### Calculated distance to the site's neighbours and density of states near the Fermi level for point defects in crystals that contain tin

The table lists distance to the site's neighbours and density of states near the Fermi level for 15 point defects in crystals that contain tin. I calculated every value with PBEsol, running the unnamed code.

| crystal | crystal structure | defect | mean distance to neighbours (Å) | DOS within 0.4 eV of the Fermi level (states/eV per atom) |
|---|---|---|---|---|
| Si3Ge3Sn2 | Cm | Al-doped, cell of 32 atoms | 2.4899 | 0.12 |
| Si2GeSn2 | Imm2 | 12.5% As | 2.5231 | 0.17 |
| GeSn | Imm2 | 10% As | 2.7047 | 0.21 |
| Cu3Ag3Sn2 | Pm | Mg-doped, cell of 32 atoms | 2.8915 | 0.24 |
| Cu5AgSn2 | Amm2 | 5% Au | 2.8074 | 0.26 |
| CuAg5Sn2 | Pm | 5% Au, +0.8% biaxial strain in the (001) plane | 2.9196 | 0.26 |
| Pd9Sn2Bi | P4/mmm | 12.5% Cd | 2.8247 | 0.31 |
| Cu5Au3Sn8 | P2/m | 12.5% Ga | 2.6813 | 0.34 |
| AuSn | NiAs type | 12.5% Ag | 2.8451 | 0.37 |
| ScAgSn | P-62m | 16.7% Pb | 3.1927 | 0.56 |
| HfCo2Sn | Heusler | Ni-doped, cell of 32 atoms | 2.6674 | 0.57 |
| Mo3Sn | Pm-3n | Pb-doped, cell of 32 atoms | 2.8585 | 0.58 |
| NiCu2SnSe4 | I-4 | Al-doped, cell of 32 atoms | 2.4234 | 0.62 |
| TiSnSe | P3m1 | 11.1% In | 3.1918 | 0.62 |
| Rh2Sn | Pnma | Ga-doped, cell of 24 atoms | 2.6675 | 0.74 |

As far as this table goes, knowing the distance to the site's neighbours tells you little about the density of states near the Fermi level. The 3 crystals that contain germanium have a mean density of states near the Fermi level of 0.17 states/eV per atom, and the others one of 0.46 states/eV per atom. For Cu5Au3Sn8 with 12.5% Ga and Ga-doped Rh2Sn, a similar distance to the site's neighbours (2.6813 Å, 2.6675 Å) goes with a clearly different density of states near the Fermi level (0.34 states/eV per atom, 0.74 states/eV per atom).